Maximum shift of a host atom and outward shift of the neighbours of nitrogen vacancies in crystals that contain nitrogen

Each row of the table is one of 9 nitrogen vacancies in crystals that contain nitrogen, and the columns give the maximum shift of a host atom and outward shift of the neighbours. These numbers were not measured but calculated, with PBE in Quantum ESPRESSO 7.5.

| crystal | crystal structure | defect | max. shift of a host atom (Å) | mean outward shift of neighbours (Å) |
|---|---|---|---|---|
| YScAlN3 | P3m1 | N vacancy (next to 3 Sc and 3 Y), cell of 23 atoms | 0.1 | 0.049 |
| Ti3NbN4 | P4/mmm | N vacancy (next to 1 Nb and 5 Ti), cell of 31 atoms | 0.1 | 0.044 |
| Hf3TiN4 | Pm-3m | N vacancy (next to 4 Hf and 2 Ti), cell of 31 atoms | 0.0 | 0.027 |
| TaNb4CN4 | P3m1 | N vacancy (site 2 of 4), cell of 39 atoms | 0.0 | 0.021 |
| Si3Ge3N8 | P-6 | N vacancy (next to 2 Ge and 1 Si), cell of 27 atoms | 0.8 | 0.133 |
| InN | rock salt | N vacancy, cell of 31 atoms | 0.0 | 0.024 |
| ScAlN2 | P3m1 | N vacancy (next to 3 Al and 1 Sc), cell of 35 atoms | 0.1 | 0.048 |
| Si5GeN8 | R-3m | N vacancy (next to 4 Si), cell of 27 atoms | 0.1 | 0.035 |
| Ti5CN4 | R-3m | N vacancy (site 2 of 2), cell of 39 atoms | 0.1 | 0.068 |

There is a tendency in the table: where the maximum shift of a host atom is larger, the outward shift of the neighbours is usually larger as well. It is a tendency, not a strict law, so some crystals may not follow it. The outward shift of the neighbours spans a range from 0.021 Å for the N vacancy in TaNb4CN4 up to 0.133 Å for the N vacancy in Si3Ge3N8. These are the smallest and largest values in the table.